The table below lists the outward shift of the neighbours, maximum shift of a host atom and defect formation energy of 9 point defects in crystals that contain oxygen. All values were calculated with PBE in Quantum ESPRESSO.

| crystal | crystal structure | defect | mean outward shift of neighbours (Å) | max. shift of a host atom (Å) | defect formation energy (eV) |
|---|---|---|---|---|---|
| HfNbO4 | P-4m2 | Nb vacancy, cell of 23 atoms | 0.42 | 0.4 | 2.0 |
| ZrHf3O8 | Pmm2 | Hf vacancy (site 1 of 2), cell of 23 atoms | 0.18 | 0.8 | 16.1 |
| Ba2CuSeO2 | P4/mmm | Cu vacancy, cell of 23 atoms | 0.20 | 0.2 | 0.6 |
| La3YO6 | Pm | La vacancy (site 3 of 3), cell of 29 atoms | 0.30 | 0.8 | 12.1 |
| Zr10Al6O | P-31m | Al-on-Zr antisite (site 3 of 3), cell of 34 atoms | -0.05 | 0.1 | -0.2 |
| BaSrTi2O6 | P4/mmm | O vacancy (site 1 of 3), cell of 29 atoms | 0.16 | 0.2 | 5.0 |
| ScAlBi2O6 | R3 | Sc-on-Bi antisite (site 2 of 2), cell of 30 atoms | -0.19 | 0.3 | -5.1 |
| TiNbO4 | P-42_1m | Ti-on-Nb antisite, cell of 24 atoms | -0.01 | 0.1 | -1.6 |
| Zn3CdO4 | P3m1 | Zn-on-Cd antisite, cell of 32 atoms | -0.17 | 0.2 | -1.1 |

Of all entries, the Hf vacancy in ZrHf3O8 shows the highest defect formation energy, at 16.1 eV, while the Sc-on-Bi antisite in ScAlBi2O6 shows the lowest defect formation energy, at -5.1 eV. In most cases, a larger outward shift of the neighbours goes together with a higher defect formation energy. The trend does not hold for the Nb vacancy in HfNbO4 and the Hf vacancy in ZrHf3O8. Although the Nb vacancy in HfNbO4 has the larger outward shift of the neighbours of the two (0.42 Å against 0.18 Å), its defect formation energy is lower than that of the Hf vacancy in ZrHf3O8 (2.0 eV against 16.1 eV).